Below are the Poisson's ratio and Young's modulus of 9 crystals with the zinc-blende structure. All values come from calculations with MACE-MPA-0+D3(BJ) in MACE.

```
crystal  Poisson's ratio  Young's modulus (GPa)
CdTe                0.37                   28.9
CdSe                0.38                   30.3
CdS                 0.40                   34.0
CdO                 0.43                   40.4
MgSe                0.35                   47.7
InP                 0.33                   75.1
GaAs                0.29                   94.5
GeC                 0.24                  277.7
AlN                 0.26                  299.0
```

There is a general trend in the table. When the Young's modulus is higher, the Poisson's ratio is in most cases lower. Compare CdO with CdTe: the Young's modulus is higher for CdO (40.4 GPa) than for CdTe (28.9 GPa), while the Poisson's ratio of CdO (0.43) is higher than that of CdTe (0.37). This is an exception to the tendency. Going down the group in the series CdO 0.43, CdS 0.40, CdSe 0.38, CdTe 0.37, the Poisson's ratio falls without interruption.